## Crystals that contain silver and their volume per atom, formation energy and maximum atomic spin moment

The table holds 18 crystals that contain silver. It lists their volume per atom, formation energy and maximum atomic spin moment. VASP 6.6.1 was used to compute these with PBE+U. Unlike the other values, the mean atomic mass is not computed. It comes from the formula alone.

| crystal | structure | volume per atom (Å³) | mean atomic mass (u) | formation energy (eV/atom) | max. spin moment of an atom (μB) |
|---|---|---|---|---|---|
| Li2NiAgO3 | Pm | 10.96 | 32.6 | -1.230 | 1.7 |
| YV4Ag3O12 | C2/m | 11.07 | 40.4 | -2.057 | 1.0 |
| VNi3Ag2O8 | Cc | 11.12 | 40.8 | -1.152 | 1.8 |
| NiAgPO4 | Pnma | 11.36 | 37.4 | -1.800 | 1.8 |
| V3Ag2PtO8 | Cmc2_1 | 11.99 | 49.4 | -1.587 | 1.9 |
| Ni3AgO4 | Fm-3m | 12.86 | 43.5 | -0.592 | 1.6 |
| Cr8Ag5O16 | P-1 | 12.97 | 41.8 | -1.721 | 2.9 |
| MgFeAgF6 | P321 | 13.30 | 33.6 | -2.698 | 4.4 |
| Fe2AgF6 | P4_2nm | 13.96 | 37.1 | -2.304 | 4.4 |
| Mn3AgF10 | Fddd | 14.59 | 33.0 | -2.578 | 4.0 |
| Cr2Cu3Ag8O10 | Cm | 14.75 | 57.3 | -0.706 | 3.4 |
| Rb2V3AgF12 | C2/m | 17.01 | 36.6 | -3.009 | 1.9 |
| K2Fe2Ag4O5 | P2_1/c | 18.26 | 54.0 | -0.888 | 3.7 |
| Cs2FeAgF6 | P-3m1 | 18.93 | 54.4 | -2.589 | 4.4 |
| GdAg3Si2 | Imma | 19.21 | 89.5 | -0.098 | 7.0 |
| Gd3Al7Ag2 | R-3m | 19.94 | 73.0 | -0.446 | 7.0 |
| Gd3Ag2As3 | P6_3/mmc | 23.25 | 114.0 | -0.917 | 6.9 |
| Ca5EuAg3Si5 | Cm | 23.72 | 58.3 | -0.455 | 6.7 |

Ca5EuAg3Si5 has the largest volume per atom in the table, at 23.72 Å³. Li2NiAgO3 has the smallest, at 10.96 Å³. Crystals with a larger maximum atomic spin moment mostly have a larger volume per atom as well. This is a tendency, not a strict rule. MgFeAgF6 and Rb2V3AgF12 go against this tendency. MgFeAgF6 has the larger maximum atomic spin moment, 4.4 μB against 1.9 μB. Yet its volume per atom is smaller, 13.30 Å³ against 17.01 Å³. Among the crystals here, 3 contain gadolinium. For these, the volume per atom averages 20.80 Å³. For all others it averages 14.46 Å³.